**Point defects in crystals that contain nickel: defect formation energy, maximum shift of a host atom and outward shift of the neighbours**

Here are defect formation energy, maximum shift of a host atom and outward shift of the neighbours for 7 point defects in crystals that contain nickel. None of these are measured. They were calculated with PET-OMat-S in UPET.

| crystal | crystal structure | defect | defect formation energy (eV) | max. shift of a host atom (Å) | mean outward shift of neighbours (Å) |
|---|---|---|---|---|---|
| Al4CoNiPt2 | Amm2 | Co vacancy, +1.5% biaxial strain in the (001) plane, cell of 31 atoms | 0.75 | 0.08 | −0.004 |
| NiRuGe4 | R-3m | Ru vacancy, cell of 23 atoms | 0.95 | 0.11 | −0.073 |
| NiPdSiGe | P2_1/m | Ge vacancy, cell of 31 atoms | 1.20 | 0.08 | 0.033 |
| Ni2SbAs | P-6m2 | As-on-Ni antisite, cell of 32 atoms | 1.81 | 0.21 | 0.135 |
| CsRbNi2Cl6 | P-6m2 | Cl vacancy (site 2 of 2), cell of 29 atoms | 1.96 | 0.21 | 0.165 |
| NiPdSi2 | P2_1/m | Pd vacancy, cell of 31 atoms | 2.10 | 0.28 | −0.095 |
| Ni2Si | Pnma | Si-on-Ni antisite (site 1 of 2), cell of 24 atoms | 3.16 | 0.20 | 0.000 |

As a rule, a larger maximum shift of a host atom comes with a higher defect formation energy. The rule is not strict. The As-on-Ni antisite in Ni2SbAs and the Si-on-Ni antisite in Ni2Si are one exception. The maximum shift of a host atom of the As-on-Ni antisite in Ni2SbAs is larger (0.21 Å against 0.20 Å). But its defect formation energy is lower (1.81 eV against 3.16 eV). Defect energies are given for neutral defects, with atoms taken from or added to the pure elements.